# Calculated formation energy, mean nearest-neighbour distance, lattice parameter c and density for crystals with the wurtzite structure

This table lists formation energy, mean nearest-neighbour distance, lattice parameter c and density for 7 crystals with the wurtzite structure, all calculated with PET-OMat-S in UPET 0.3.1.

| crystal | formation energy (eV/atom) | mean nearest-neighbour distance (Å) | c (Å) | density (g/cm³) |
|---|---|---|---|---|
| WAs | 0.4061 | 2.5390 | 8.88 | 12.2 |
| PtS | -0.0044 | 2.3270 | 6.87 | 9.8 |
| HgSe | -0.1932 | 2.7165 | 7.25 | 7.5 |
| GeC | 0.3726 | 1.9910 | 5.34 | 5.8 |
| CdSe | -0.6249 | 2.6870 | 7.16 | 5.3 |
| ZrS | -1.1045 | 2.4901 | 8.10 | 4.7 |
| BP | -0.4094 | 1.9653 | 5.31 | 2.9 |

In most cases, a crystal with a higher formation energy also has a higher density. One exception is GeC against PtS: GeC has the higher formation energy (0.3726 eV/atom versus -0.0044 eV/atom), but its density is lower, 5.8 g/cm³ versus 9.8 g/cm³.